Density, lattice parameter a and lattice parameter b of crystals of space group Pmmm that contain tellurium

The table below lists the density, lattice parameter a and lattice parameter b of 13 crystals of space group Pmmm that contain tellurium, calculated with LDA in CP2K. The column for the mean atomic mass is taken from the formula rather than from the calculations.

```
crystal       density (g/cm³)  a (Å)  b (Å)  mean atomic mass (u)
Pb4TeSe2S                 8.6   4.26   6.08                143.30
SnPb3TeSe2S               8.1   4.24   6.04                132.24
Sn2Pb2TeSe2S              7.5   4.22   6.03                121.18
Mg3SiTe                   2.9   4.21   4.91                 45.72
Sn3PbTeSe2S               6.9   4.20   5.99                110.12
Sn4TeSe2S                 6.3   4.19   5.97                 99.06
Cd2Hg2Te3Se               8.8   4.16   5.90                135.97
Cd2Ge2Te3Se               6.9   4.12   5.87                103.98
Mg2Cd2Te3Se               6.1   4.10   5.89                 91.90
Cd4TeSeS2                 6.8   3.94   5.62                 90.04
Ge4TeSeS2                 5.5   3.90   5.53                 70.15
Hg3SiTe                  10.5   3.09   5.23                151.49
Cd3SiTe                   6.8   3.03   5.30                 98.58
```

Pb4TeSe2S has the largest lattice parameter a in the table, at 4.26 Å, and Cd3SiTe the smallest, at 3.03 Å. A larger lattice parameter b tends to come with a larger lattice parameter a in this table. Mg2Cd2Te3Se and Mg3SiTe go against this: Mg2Cd2Te3Se has a lattice parameter b of 5.89 Å and Mg3SiTe one of 4.91 Å, but the lattice parameter a is 4.10 Å for Mg2Cd2Te3Se and 4.21 Å for Mg3SiTe, so that of Mg2Cd2Te3Se is smaller.